This entry collects the Drude plasma energy, product of resistivity and mean free path, formation energy and mean nearest-neighbour distance of 14 crystals of space group Immm. The values are results of PBE calculations performed with VASP 6.6.1.

| crystal | Drude plasma energy (eV) | resistivity × mean free path (×10⁻¹⁶ Ω m²) | formation energy (eV/atom) | mean nearest-neighbour distance (Å) |
|---|---|---|---|---|
| Y3Sb2As | 2.47 | 56.29 | −1.277 | 2.99 |
| La2YS3 | 5.62 | 11.39 | −2.103 | 2.84 |
| TiAl2 | 4.92 | 8.92 | −0.189 | 2.78 |
| Al2Cu | 9.72 | 6.69 | −0.075 | 2.70 |
| VNi2 | 5.22 | 6.74 | −0.246 | 2.52 |
| ZrIn2N3 | 3.64 | 17.66 | −0.204 | 2.31 |
| Zr2NbC3 | 5.07 | 12.75 | −0.836 | 2.29 |
| Hf2TaC3 | 5.56 | 12.61 | −0.928 | 2.28 |
| Sc3SN2 | 4.66 | 15.32 | −1.792 | 2.25 |
| Sc2TiN3 | 4.90 | 13.25 | −1.855 | 2.18 |
| ZrTi2N3 | 6.78 | 7.35 | −1.694 | 2.14 |
| YZrB4 | 4.96 | 14.01 | −0.776 | 2.11 |
| MgHfB4 | 4.70 | 14.30 | −0.524 | 2.03 |
| ScTiB4 | 4.94 | 12.49 | −0.930 | 2.00 |

Of the crystals in the table, Y3Sb2As has the largest product of resistivity and mean free path, at 56.29 ×10⁻¹⁶ Ω m², and Al2Cu the smallest, at 6.69 ×10⁻¹⁶ Ω m². As a rule, the product of resistivity and mean free path and the Drude plasma energy move in opposite directions in this table, although individual crystals may depart from this. The tendency does not hold for Zr2NbC3 and TiAl2. With a product of resistivity and mean free path of 12.75 ×10⁻¹⁶ Ω m², Zr2NbC3 lies above TiAl2 at 8.92 ×10⁻¹⁶ Ω m², yet the Drude plasma energy of Zr2NbC3 is higher, with 5.07 eV against 4.92 eV. Al2Cu and VNi2 have nearly the same product of resistivity and mean free path (6.69 ×10⁻¹⁶ Ω m² and 6.74 ×10⁻¹⁶ Ω m²) but clearly different values of Drude plasma energy (9.72 eV and 5.22 eV).